Crystals that contain silicon: volume per atom and band gap

The table lists the volume per atom and band gap of 16 crystals that contain silicon, calculated with r2SCAN+D4 in VASP.

\begin{tabular}{lrrr}
\hline
crystal & structure & volume per atom (Å³) & band gap (eV) \\
\hline
Mg3ZnSi2 & Pn-3m & 19.783 & 0.0 \\
SiTe2 & CdI2 type & 28.085 & 0.0 \\
MgZnSi & half-Heusler & 18.288 & 0.0 \\
SiC & rock salt & 8.096 & 0.0 \\
SiC & Pmma & 10.542 & 0.0 \\
MgZn7Si4 & P-43m & 16.846 & 0.0 \\
Mg2Si & antifluorite & 20.913 & 0.4 \\
SiTe2 & Ibam & 35.207 & 0.5 \\
SiSeS & P2/m & 20.064 & 0.9 \\
SiC & zinc blende & 10.252 & 1.7 \\
SiSe2 & P3\_221 & 25.118 & 2.0 \\
SiC & wurtzite & 10.253 & 2.6 \\
Si3N4 & I-43d & 9.488 & 4.7 \\
SiO2 & P6\_222 & 13.636 & 6.3 \\
SiO2 & P3\_121 & 12.420 & 6.7 \\
SiO2 & P3\_221 & 12.419 & 6.7 \\
\hline
\end{tabular}

The 3 crystals that contain oxygen have a mean band gap of 6.6 eV, the others one of 1.0 eV. The volume per atom and the band gap show no clear relation in this table.